UPET was used with PET-MAD-S 1.6 to calculate Poisson's ratio, bulk modulus and volume per atom. The calculations cover 10 crystals of space group R-3m. The table below gives the results.

| crystal | Poisson's ratio | bulk modulus (GPa) | volume per atom (Å³) |
|---|---|---|---|
| Zn6AsP3 | 0.282 | 76.10 | 18.5 |
| ScGaSb2 | 0.324 | 63.40 | 24.9 |
| ScGaP2 | 0.379 | 101.36 | 18.0 |
| Rb4ZnP2 | 0.319 | 16.25 | 38.3 |
| Hf5CN4 | 0.238 | 224.46 | 11.8 |
| ScGaAs2 | 0.377 | 88.58 | 19.8 |
| MoGeO2 | 0.296 | 129.07 | 11.7 |
| Sc2Al2InN5 | 0.221 | 221.03 | 10.3 |
| Y5Al2N7 | 0.261 | 170.61 | 12.8 |
| NbMo3 | 0.289 | 169.66 | 16.2 |

For Hf5CN4, the bulk modulus is 224.46 GPa. No other crystal in the table reaches this value. At the other end, Rb4ZnP2 has the lowest bulk modulus, 16.25 GPa. In this table, a larger volume per atom tends to go with a lower bulk modulus. The tendency has exceptions.

Compare Y5Al2N7 with MoGeO2. The volume per atom is 12.8 Å³ for Y5Al2N7 and 11.7 Å³ for MoGeO2, so it is larger for Y5Al2N7. The bulk modulus is 170.61 GPa for Y5Al2N7 and 129.07 GPa for MoGeO2, which is higher for Y5Al2N7. Averaged over the 3 crystals that contain nitrogen, the bulk modulus is 205.37 GPa. Averaged over the others, it is 92.06 GPa.